## Longitudinal speed of sound, shear modulus and Debye temperature in a set of crystals of space group P2_1/m

For 14 crystals of space group P2_1/m we calculated the longitudinal speed of sound, shear modulus and Debye temperature with PET-MAD-S 1.6, using UPET 0.3.1, and the results are collected in the following table.

| crystal | longitudinal speed of sound (km/s) | shear modulus (GPa) | elastic Debye temperature (K) |
|---|---|---|---|
| TiNbSi4 | 7.40 | 93 | 594 |
| SiGeSnN4 | 7.30 | 64 | 509 |
| Si5Sn | 6.57 | 46 | 445 |
| Zr2HfN3 | 6.44 | 131 | 541 |
| TiIrSi2 | 5.52 | 71 | 393 |
| HfTiGe2 | 4.74 | 62 | 338 |
| BaSrZn2N2F2 | 4.57 | 30 | 308 |
| Hf2SiSn | 4.30 | 61 | 294 |
| In2AsP | 4.22 | 28 | 256 |
| BaSeO3 | 4.11 | 26 | 292 |
| TiSnO3 | 3.72 | 24 | 302 |
| NbMoTe3 | 3.64 | 32 | 233 |
| In6Se7 | 3.27 | 19 | 199 |
| Ba2HI2F | 3.04 | 16 | 186 |

The highest shear modulus belongs to Zr2HfN3 (131 GPa). The lowest shear modulus belongs to Ba2HI2F (16 GPa). As a rule of thumb for this table, the longitudinal speed of sound is higher in crystals whose shear modulus is higher. Not every pair fits. Zr2HfN3 has a shear modulus of 131 GPa and SiGeSnN4 one of 64 GPa, so the shear modulus of Zr2HfN3 is higher, but the longitudinal speed of sound of Zr2HfN3 is lower: 6.44 km/s, compared with 7.30 km/s for SiGeSnN4.